We start with 13 crystals of space group Pnma. Their band gap and volume per atom were calculated with rev-vdW-DF2 in VASP, and the table shows the results.

| crystal | band gap (eV) | volume per atom (Å³) |
|---|---|---|
| MoSe3 | 0.2 | 25.828 |
| Y2Se3 | 0.3 | 24.220 |
| MoS3 | 0.6 | 23.871 |
| WTeSe | 0.9 | 23.380 |
| Lu2S3 | 0.6 | 20.049 |
| P2S3 | 0.8 | 19.978 |
| PbHClO | 3.3 | 17.381 |
| PtSi | 0.0 | 15.252 |
| FeSe | 0.0 | 13.965 |
| MgGeO2 | 1.3 | 13.669 |
| FeAs | 0.0 | 13.318 |
| MoO3 | 1.8 | 12.771 |
| MnOF | 0.0 | 11.362 |

There is no obvious tendency connecting volume per atom and band gap in this table, so one cannot be used to guess the other. Taking the mean volume per atom of the 4 crystals that contain oxygen gives 13.796 Å³, and the same mean for all the others gives 19.985 Å³. The volume per atom is largest for MoSe3 (25.828 Å³) and smallest for MnOF (11.362 Å³).